**Calculated elastic constant C11, minimum optical phonon frequency and density for crystals of four elements**

The table below lists the elastic constant C11, minimum optical phonon frequency and density of 14 crystals of four elements, all calculated with r2SCAN in the unnamed code.

| crystal | C11 (GPa) | min. optical phonon at Γ (cm⁻¹) | density (g/cm³) |
|---|---|---|---|
| TiNbAlMo (F-43m) | 222.1 | 181.33 | 6.696 |
| Zr2HfCN2 (I4/mmm) | 500.9 | 159.58 | 9.084 |
| ScGaIn2O6 (R3) | 329.5 | 141.94 | 6.300 |
| Zr2TiTaN4 (P4/mmm) | 595.1 | 126.56 | 8.739 |
| NbMoSiC (P-6m2) | 331.4 | 113.43 | 7.132 |
| Y2ScAlO6 (P-6m2) | 261.4 | 105.17 | 4.537 |
| LaTaSi2O8 (I-4m2) | 362.4 | 95.85 | 5.910 |
| KNa2AgO2 (I4mm) | 74.0 | 88.11 | 3.428 |
| LuGa2InO6 (P-3m1) | 288.3 | 80.47 | 7.452 |
| TiZnCu2S4 (I-42m) | 107.3 | 75.39 | 4.064 |
| Ba2SrRuO6 (R-3) | 116.8 | 40.25 | 5.974 |
| Mg3TeSeS (P3m1) | 70.8 | 26.71 | 3.154 |
| Cs2GePbI6 (Fm-3m) | 42.7 | -28.84 | 4.700 |
| Y2Sc5GaN8 (P4/mmm) | 356.8 | -167.76 | 5.026 |

In most rows, the elastic constant C11 is higher when the density is higher. This is a tendency rather than a strict rule. An exception appears with TiNbAlMo and Y2Sc5GaN8. Although TiNbAlMo has the higher density (6.696 g/cm³ against 5.026 g/cm³), its elastic constant C11 of 222.1 GPa is lower than the 356.8 GPa of Y2Sc5GaN8.

Before going on, check the phonon frequencies for negative values. A negative value here means the frequency is imaginary, and that in turn means the structure is not stable in this form.